Films with (11-20) faces: calculated density of states near the Fermi level and work function

The density of states near the Fermi level and work function shown in the table for 10 films with (11-20) faces are not measured but computed, using LDA as implemented in GPAW. Before these calculations, the crystal structures had been relaxed with a different method, namely PBEsol.

\begin{tabular}{lrrrr}
\hline
crystal & crystal structure & film & DOS within 0.2 eV of the Fermi level (states/eV per atom) & work function (eV) \\
\hline
PdPt(11-20) & R-3m & 9.6 Å & 1.92 & 5.37 \\
NbWC(11-20) & P3m1 & 7.7 Å & 0.77 & 4.12 \\
ZrVWC2(11-20) & R3m & 9.3 Å & 0.68 & 3.79 \\
Ca2N(11-20) & R-3m & 5.3 Å & 0.63 & 2.57 \\
SiGePbC(11-20) & R3m & 5.7 Å & 0.53 & 4.71 \\
Hf2AsP(11-20) & P6\_3/mmc & 5.5 Å & 0.42 & 4.37 \\
Sc5Zr2B14(11-20) & – & 11 Å, Zr at the surface & 0.42 & 4.04 \\
Al6Ag(11-20) & R-3 & 3.8 Å & 0.36 & 4.46 \\
NbSiC2(11-20) & R3m & 8.0 Å & 0.30 & 4.34 \\
Si2GeC(11-20) & R3m & 8.4 Å & 0.29 & 4.55 \\
\hline
\end{tabular}

The two ends of the table in density of states near the Fermi level are PdPt(11-20), with 1.92 states/eV per atom, and Si2GeC(11-20), with 0.29 states/eV per atom, the former having the highest density of states near the Fermi level and the latter the lowest density of states near the Fermi level. Comparing the density of states near the Fermi level with the work function across the table, we find no consistent pattern connecting them.